What this table holds is the volume per atom and formation energy of 14 crystals that contain hafnium. None of it is measured: every value comes from PET-MAD-S 1.6 calculations run in UPET.

```
crystal     structure  volume per atom (Å³)  formation energy (eV/atom)
Hf2ZnPd       Heusler                 17.79                     -0.3478
HfTaC2         P4/mmm                 11.70                     -0.9327
Hf7Nb2          P-6m2                 21.11                      0.0649
HfNbC             R3m                 15.13                     -0.6657
HfNbVN3          I4mm                 10.61                     -1.4287
ZrHf3N4        I4/mmm                 11.76                     -1.9284
HfTa2C3          Cmcm                 11.49                     -0.8710
Zr5Hf5Pt6        Amm2                 19.56                     -0.9046
ZrHf2TaSi4       Pmm2                 17.34                     -0.4260
Hf6Al2CN         C2/m                 16.91                     -0.8570
Zr2Hf2C3N        R-3m                 12.64                     -1.3511
Zr3HfSi8          P-1                 16.57                     -0.6358
Zr6Hf2C3N5         C2                 12.37                     -1.6960
Hf3Si2         P4/mbm                 17.95                     -0.8484
```

There is a tendency here: where the volume per atom is larger, the formation energy is usually higher too. The tendency does not hold for every pair. Zr5Hf5Pt6 has the larger volume per atom (19.56 Å³ against 16.57 Å³ for Zr3HfSi8), yet its formation energy of -0.9046 eV/atom is lower than that of Zr3HfSi8, at -0.6358 eV/atom.